# Table of volume per atom and density for crystals of three elements

The volume per atom and density listed here for 7 crystals of three elements are calculated values (PBEsol, Quantum ESPRESSO). Mean atomic masses come from the chemical formulas, not from the calculations.

| crystal | mean atomic mass (u) | volume per atom (Å³) | density (g/cm³) |
|---|---|---|---|
| TiWC2 (R-3m) | 64 | 10.010 | 10.61 |
| ScCo3B2 (P6/mmm) | 41 | 9.892 | 6.81 |
| BSbN2 (P3m1) | 40 | 10.646 | 6.26 |
| Ba3Al2Pb2 (Immm) | 126 | 35.633 | 5.86 |
| GaAlAs2 (P3m1) | 62 | 22.802 | 4.49 |
| Na2SeO3 (P321) | 29 | 14.151 | 3.38 |
| Y2MgS4 (spinel) | 47 | 24.064 | 3.26 |

The volume per atom ranges from 9.892 Å³ for ScCo3B2 to 35.633 Å³ for Ba3Al2Pb2. Crystals with a larger volume per atom tend to have a lower density. An exception: Ba3Al2Pb2 has a larger volume per atom than Na2SeO3 (35.633 Å³ against 14.151 Å³), yet its density is higher (5.86 g/cm³ against 3.38 g/cm³). Density is mean atomic mass divided by volume per atom. For Ba3Al2Pb2 the larger volume is outweighed by heavier atoms, 126 u compared with 29 u for Na2SeO3, so Ba3Al2Pb2 is denser.